Calculated density and mean nearest-neighbour distance of crystals of three elements

Calculations with PBE in Quantum ESPRESSO have now been completed for 18 crystals of three elements, and the table presents the resulting density and mean nearest-neighbour distance.

```
crystal    structure  density (g/cm³)  mean nearest-neighbour distance (Å)
WMoN2         P4/mmm            12.48                                2.164
GaAuO2      P6_3/mmc             9.90                                2.047
WSnC2           P3m1             9.14                                2.062
Lu3Sc2N5        R-3m             9.07                                2.314
MgHg4O5          R3m             8.86                                2.151
Co3Ni5B4        Amm2             8.14                                2.078
TaAgS2        P6_3mc             7.99                                2.470
HfGeO4        I4_1md             7.69                                1.935
NbWSi4          Cmmm             7.59                                2.662
TiRuO3            Cc             6.29                                1.977
Al3InN4         Cmmm             5.41                                2.083
Zn3Cd4Se7       Imm2             5.27                                2.561
MgGa2O4       spinel             5.03                                1.999
LaMgGe        I4_1md             5.01                                2.866
B2AsN           P3m1             4.62                                1.734
CsRbF2        P4/mmm             4.06                                2.968
TiSiC2         P-4m2             3.49                                1.949
Na3SI          Pm-3m             2.50                                2.887
```

For these crystals, density and mean nearest-neighbour distance appear to vary independently of each other.